Here we have 13 crystals that contain calcium, and the table gives their density and volume per atom as we calculate them with PET-OMat-S in UPET.

```
crystal,structure,density (g/cm³),volume per atom (Å³)
CaAl2,I4/mmm,2.346,22.188
KCaCO3F,P-6m2,2.526,14.852
CaGa,Cmcm,3.468,26.286
Ca2ZnCoSi4O12,C2,3.659,11.546
Sr4Ca4GeSn3,Pm,3.794,34.265
Ca2MgMoO6,I4/m,4.147,11.869
CaTi2GeO6,Fm-3m,4.300,11.757
CaYFe2O5,P4/mmm,4.697,12.598
CaY2Te3Se,Pm,4.875,33.073
CaMn2Sb2,P-3m1,4.887,26.741
Ca2MnPbO6,I4/m,5.801,12.546
CaTi2PbO6,P4/mmm,6.008,12.133
CaTiBePb2,P4/nmm,7.147,23.761
```

If we scan the volume per atom column, Sr4Ca4GeSn3 comes out on top and Ca2ZnCoSi4O12 ends up at the bottom. Knowing the volume per atom of a crystal here tells us little about its density. Take the mean atomic mass in u, divide by the volume per atom in Å³, and multiply by 1.6605. That gives the density in g/cm³. If we split the table, the 7 crystals that contain oxygen average 12.472 Å³ in volume per atom, while the rest average 27.719 Å³.